### Films that contain mercury compared by band gap and mean nearest-neighbour distance

The table below gives the band gap and mean nearest-neighbour distance of 10 films that contain mercury, calculated with PBE in VASP.

<table>
<tr><th>crystal</th><th>crystal structure</th><th>film</th><th>band gap (eV)</th><th>mean nearest-neighbour distance (Å)</th></tr>
<tr><td>HgSb4(001)</td><td>P2_1/c</td><td>14.3 Å</td><td>0.0</td><td>2.85</td></tr>
<tr><td>InHg(001)</td><td>–</td><td>8 Å, In at the surface</td><td>0.0</td><td>3.18</td></tr>
<tr><td>Hg3TeSe2(010)</td><td>Imm2</td><td>6.8 Å</td><td>0.5</td><td>2.69</td></tr>
<tr><td>Hg2TeSe(11-20)</td><td>R3m</td><td>6.9 Å</td><td>0.7</td><td>2.71</td></tr>
<tr><td>HgTe(110)</td><td>zinc blende</td><td>7.1 Å</td><td>0.7</td><td>2.83</td></tr>
<tr><td>Na2HgO2(100)</td><td>I4/mmm</td><td>6.9 Å</td><td>0.9</td><td>2.08</td></tr>
<tr><td>MgHg2SeS2(11-20)</td><td>P3m1</td><td>6.4 Å</td><td>1.3</td><td>2.49</td></tr>
<tr><td>CdHg2S3(11-20)</td><td>P3m1</td><td>4.2 Å</td><td>1.5</td><td>2.49</td></tr>
<tr><td>Cd4HgS5(11-20)</td><td>R3m</td><td>6.3 Å</td><td>1.5</td><td>2.51</td></tr>
<tr><td>Cd3HgSe2S2(010)</td><td>Cm</td><td>4.3 Å</td><td>2.0</td><td>2.52</td></tr>
</table>

The mean nearest-neighbour distance runs from 2.08 Å for Na2HgO2(100) up to 3.18 Å for InHg(001). In most cases, going to a crystal with a larger mean nearest-neighbour distance brings a smaller band gap. The tendency does not hold everywhere. Take Cd3HgSe2S2(010) and Na2HgO2(100): Cd3HgSe2S2(010) has the larger mean nearest-neighbour distance, 2.52 Å against 2.08 Å, but its band gap of 2.0 eV is larger than the 0.9 eV of Na2HgO2(100).